### Computed densities of states near the Fermi level of crystals that contain germanium

We calculate the densities of states near the Fermi level of 12 crystals that contain germanium with RPBE, using GPAW, and collect the results in the table below. Before these calculations, we relax the crystal structures with r2SCAN. We compute the mean atomic mass from the formula rather than from the simulations.

```
crystal,DOS within 0.2 eV of the Fermi level (states/eV per atom),mean atomic mass (u)
GeSn2Pb3 (Cm),0.19,155
Pd3Pt3Si2Ge (P-62m),0.19,115
Zr3GeSn2 (Cm),0.42,97
TaWSi2Ge2 (C2),0.39,94
HfWSi2Ge2 (C2),0.22,94
ZrWSi2Ge2 (C2),0.24,79
TiWSi2Ge2 (C2),0.35,72
Si2Ge5Sn (P3m1),0.07,67
Si3GeSn2 (Cm),0.08,66
HfTi3Si2Ge2 (Pm),0.31,65
TiNbSiGe (Pmm2),0.54,60
Si2Ge2SnC (Cm),0.14,55
```

In this table the density of states near the Fermi level and the mean atomic mass show no clear relation. TiNbSiGe gives the highest density of states near the Fermi level, 0.54 states/eV per atom. At the other end, Si2Ge5Sn gives 0.07 states/eV per atom.